Gap between filled and empty levels, maximum shift of a host atom and outward shift of the neighbours of oxygen vacancies, calculated values

I computed the gap between filled and empty levels, maximum shift of a host atom and outward shift of the neighbours for 10 oxygen vacancies with PBEsol, using Quantum ESPRESSO, and collect the results in the following table.

| crystal | crystal structure | defect | gap between filled and empty levels (eV) | max. shift of a host atom (Å) | mean outward shift of neighbours (Å) |
|---|---|---|---|---|---|
| BaTiO3 | R3m | O vacancy, cell of 34 atoms | 0.0 | 0.33 | 0.235 |
| Na5ReO6 | C2/m | O vacancy (site 1 of 2), cell of 35 atoms | 0.0 | 0.38 | 0.375 |
| WO3 | P4/nmm | O vacancy (next to 2 W), cell of 31 atoms | 0.0 | 0.17 | 0.159 |
| LaYP2O8 | I-4m2 | O vacancy (site 1 of 2), cell of 35 atoms | 3.8 | 0.15 | -0.111 |
| Zr2SiGeO8 | I-4 | O vacancy (next to 1 Si), cell of 23 atoms | 2.0 | 0.19 | -0.191 |
| Ta3NbO10 | P1 | O vacancy (site 8 of 10), cell of 27 atoms | 0.5 | 0.12 | 0.013 |
| SiGeSn2O8 | Immm | O vacancy (next to 1 Ge, 1 Si and 1 Sn), cell of 23 atoms | 1.6 | 0.72 | -0.180 |
| MgZn2O3 | Imm2 | O vacancy (site 1 of 3), +1% biaxial strain in the (100) plane, cell of 29 atoms | 2.2 | 0.22 | -0.206 |
| ZnPt3O6 | Cmmm | O vacancy (4-fold site), cell of 29 atoms | 0.0 | 0.19 | 0.012 |
| SnSiO4 | P-42_1m | O vacancy (3-fold site), cell of 23 atoms | 1.8 | 0.59 | -0.031 |

I looked for a connection between the maximum shift of a host atom and the gap between filled and empty levels but see none that is clear. Among these crystals, the maximum shift of a host atom of the O vacancy in SiGeSn2O8 is largest, at 0.72 Å, while that of the O vacancy in Ta3NbO10 is smallest, at 0.12 Å. Averaged over the 3 crystals that contain silicon, the maximum shift of a host atom is 0.50 Å. The remaining crystals average 0.22 Å.